This table holds calculated values, not measured ones: the distance to the site's neighbours and change in volume per atom of 12 gallium-doped crystals, obtained with MACE-MPA-0 in MACE.

| crystal | crystal structure | defect | mean distance to neighbours (Å) | change in volume (%) |
|---|---|---|---|---|
| Si3Ge4C | P3m1 | Ga-doped, cell of 32 atoms | 2.3704 | 0.136 |
| Lu2MgS4 | spinel | Ga-doped, cell of 28 atoms | 2.4231 | -0.757 |
| Si3Sn | P-4m2 | Ga-doped, cell of 32 atoms | 2.4341 | -1.453 |
| Cd3HgSeS3 | R3m | Ga-doped, cell of 32 atoms | 2.4085 | -1.302 |
| Al6As5P | Cm | Ga-doped, cell of 36 atoms | 2.4736 | 0.103 |
| SiC | zinc blende | Ga-doped, cell of 54 atoms | 2.0123 | 0.734 |
| Al2Ni | I4/mmm | Ga-doped, cell of 27 atoms | 2.6388 | 0.269 |
| MgNi2O4 | I4_1/a | Ga-doped, cell of 28 atoms | 1.8959 | -0.116 |
| TaSi2 | P6_222 | Ga-doped, cell of 27 atoms | 2.8645 | 0.668 |
| LiIn3 | Cu3Au type | Ga-doped, cell of 32 atoms | 3.1759 | -1.037 |
| PbSbClO2 | Cmcm | Ga-doped, cell of 30 atoms | 1.9332 | -0.910 |
| Si3N4 | P31c | Ga-doped, cell of 28 atoms | 1.8863 | 1.684 |

As far as this table goes, the change in volume per atom does not follow the distance to the site's neighbours in any recognisable way. In distance to the site's neighbours, Ga-doped Si3Sn and Ga-doped Al6As5P are nearly twins (2.4341 Å and 2.4736 Å). In change in volume per atom they are not, with -1.453 % for Ga-doped Si3Sn and 0.103 % for Ga-doped Al6As5P.